Volume per atom, maximum atomic spin moment and formation energy for a set of crystals of space group Cmmm that contain indium

The table below gives volume per atom, maximum atomic spin moment and formation energy for 9 crystals of space group Cmmm that contain indium, calculated with PBE using VASP 6.6.1. The mean atomic mass is included for reference. It follows from the formula and involves no calculation of the crystal.

| crystal | volume per atom (Å³) | mean atomic mass (u) | max. spin moment of an atom (μB) | formation energy (eV/atom) |
|---|---|---|---|---|
| La11In5Tl4Co4 | 27.52 | 131.47 | 0.00 | −0.384 |
| La11In9Co4 | 27.24 | 116.55 | 0.00 | −0.419 |
| La5In11Ni6 | 22.33 | 104.99 | 0.00 | −0.447 |
| La11In9Fe4 | 27.54 | 116.03 | 1.94 | −0.314 |
| Y11Mn4In9 | 24.74 | 92.96 | 3.15 | −0.314 |
| La11Mn4Ga4In5 | 26.83 | 108.36 | 3.17 | −0.299 |
| CsIn9Fe2 | 25.50 | 106.50 | 1.74 | 0.013 |
| Ca3In7Ni2 | 24.73 | 86.78 | 0.00 | −0.325 |
| RbIn9Fe2 | 25.13 | 102.54 | 1.69 | 0.015 |

Across the table, a higher mean atomic mass tends to go with a larger volume per atom. Compare La5In11Ni6 with Y11Mn4In9. Although La5In11Ni6 has the higher mean atomic mass (104.99 u, against 92.96 u), its volume per atom of 22.33 Å³ is smaller than the 24.74 Å³ of Y11Mn4In9. The volume per atom ranges from 22.33 Å³ for La5In11Ni6 to 27.54 Å³ for La11In9Fe4.